# Shear modulus and minimum optical phonon frequency for a set of crystals of space group Cm

The shear modulus and minimum optical phonon frequency of 13 crystals of space group Cm are listed below. They were computed with UPET 0.3.1, using PET-OMat-S.

```
crystal,shear modulus (GPa),min. optical phonon at Γ (cm⁻¹)
Na5Sb5P6H2,12.12,44.3
Cd6TeSe2S3,15.72,31.1
GaIn3Bi2Sb2,16.37,16.5
In5Sb2AsP2,24.71,39.4
Zn6TeSe3S2,27.25,45.3
TiNbSiGe,55.86,77.8
Al4Co3,65.82,103.5
Pt3Ir5Si8,82.80,29.6
AlGa3In2N6,87.02,85.8
Ti3VSi8,90.67,148.3
ScAl4GaN6,97.57,186.5
ZrHfSi8C10,108.15,125.4
Sc4Al3N7,147.85,86.0
```

The shear modulus of Sc4Al3N7 is 147.85 GPa, the highest in the table. The shear modulus of Na5Sb5P6H2 is 12.12 GPa, the lowest. As a tendency, the shear modulus is higher in crystals whose minimum optical phonon frequency is higher. This does not hold for every pair. Na5Sb5P6H2 does not fit the pattern when set beside Pt3Ir5Si8. Its minimum optical phonon frequency is higher (44.3 cm⁻¹ against 29.6 cm⁻¹). Its shear modulus is lower (12.12 GPa against 82.80 GPa). The shear modulus averages 110.81 GPa over the 3 crystals that contain nitrogen. Over the rest it averages 49.95 GPa. Whether each crystal can be made is not settled by such calculations. Some of them exist only on paper.